This table gives the minimum direct gap and maximum zone-centre phonon frequency without LO shift of 18 crystals of space group P4/nmm. The values are results of calculations with PBE in Quantum ESPRESSO. The mean atomic mass in the table was not computed. It is fixed by the chemical formula.

```
crystal  minimum direct gap (eV)  max. phonon at Γ, no LO shift (cm⁻¹)  mean atomic mass (u)
LaBeSbO                     0.54                                   460                  71.4
LiLaSO                      3.18                                   501                  48.5
CsNaSe                      2.13                                   183                  78.3
Ag2BrCl                     2.13                                   173                  82.8
ZrSO                        0.80                                   551                  46.4
YClO                        5.13                                   504                  46.8
YInN2                       0.82                                   578                  57.9
ScInN2                      0.65                                   573                  46.9
NbPO5                       3.51                                  1132                  29.1
NaMgAs                      0.95                                   306                  40.7
LaCuSO                      1.69                                   453                  62.6
CaHCl                       3.91                                  1054                  25.5
SrHCl                       4.04                                   928                  41.4
BaIF                        4.08                                   241                  94.4
Ag2HBr                      1.25                                  1597                  74.2
LaAgSO                      1.34                                   444                  73.7
Ag2IBr                      2.33                                   122                 105.6
PbClF                       3.45                                   276                  87.2
```

The maximum zone-centre phonon frequency without LO shift spans a range from 122 cm⁻¹ for Ag2IBr to 1597 cm⁻¹ for Ag2HBr. An inverse trend is visible. Crystals with a higher maximum zone-centre phonon frequency without LO shift mostly show a lower mean atomic mass. Compare Ag2HBr and NaMgAs. The maximum zone-centre phonon frequency without LO shift of Ag2HBr is higher, at 1597 cm⁻¹ against 306 cm⁻¹. Yet its mean atomic mass is higher: 74.2 u against 40.7 u. Of the crystals listed, 3 contain hydrogen. Their mean maximum zone-centre phonon frequency without LO shift is 1193 cm⁻¹. The mean for the remainder is 433 cm⁻¹.